Table of band gap and formation energy, calculated with PBEsol in VASP, covering 11 crystals of space group I-42d.

```
crystal  band gap (eV)  formation energy (eV/atom)
Mg2SiO4           4.59                      −2.874
ZnCl2             4.04                      −1.167
AlCuTe2           1.15                      −0.293
AlAgTe2           1.10                      −0.295
BeSnP2            0.80                      −0.229
GaAlSb2           0.73                      −0.113
AlAuTe2           0.24                      −0.234
CdSnSb2           0.00                       0.006
Si3Sn             0.00                       0.249
InAuTe2           0.00                      −0.174
SiSn3             0.00                       0.113
```

Where the band gap is larger, the formation energy tends to be lower. The trend fails for AlCuTe2 and AlAgTe2. Although the band gap of AlCuTe2 is larger (1.15 eV, against 1.10 eV), its formation energy is higher, at −0.293 eV/atom against −0.295 eV/atom.

Si3Sn has the highest formation energy, at 0.249 eV/atom. Mg2SiO4 has the lowest, at −2.874 eV/atom. For the 4 entries that contain tin, the mean formation energy comes to 0.035 eV/atom, against −0.736 eV/atom for the others. In the series AlCuTe2 −0.293 eV/atom, AlAgTe2 −0.295 eV/atom, AlAuTe2 −0.234 eV/atom, where a single element is exchanged down its group, the formation energy does not move consistently either way.